We calculated the mean nearest-neighbour distance, formation energy and effective electron mass of 9 crystals that contain boron with PBEsol+D3, running the calculations in SIESTA. The table gathers the results.

| crystal | structure | mean nearest-neighbour distance (Å) | formation energy (eV/atom) | electron mass (mₑ) |
|---|---|---|---|---|
| GaAg2BSe4 | I-4 | 2.2510 | -0.244 | 0.112 |
| BSbO4 | P6_422 | 1.5474 | -1.394 | 0.387 |
| MgB2I8 | P-3m1 | 2.3074 | -0.550 | 0.384 |
| GaAg2BTe4 | I-4 | 2.4396 | 0.037 | 0.095 |
| GaAg2BTeSe3 | P1 | 2.2799 | -0.174 | 0.131 |
| MgB2Cl8 | P-3m1 | 1.9186 | -1.216 | 0.689 |
| GaAg2BTe2Se2 | C2 | 2.3165 | -0.096 | 0.109 |
| SiBPN4 | R3 | 1.5029 | -1.098 | 1.502 |
| MgB2Br8 | P-3m1 | 2.0812 | -0.898 | 0.540 |

Sort the rows by mean nearest-neighbour distance and the formation energy mostly climbs along with it, so a larger mean nearest-neighbour distance usually means a higher formation energy. BSbO4 and SiBPN4 run against this tendency. BSbO4 has the larger mean nearest-neighbour distance of the two (1.5474 Å and 1.5029 Å), while its formation energy is lower (-1.394 eV/atom and -1.098 eV/atom). Scanning the mean nearest-neighbour distance column, you will find the largest value for GaAg2BTe4, at 2.4396 Å, and the smallest for SiBPN4, at 1.5029 Å. In MgB2Cl8 1.9186 Å, MgB2Br8 2.0812 Å, MgB2I8 2.3074 Å, a single element is replaced by the next one down its group each time, and the mean nearest-neighbour distance goes up with each replacement.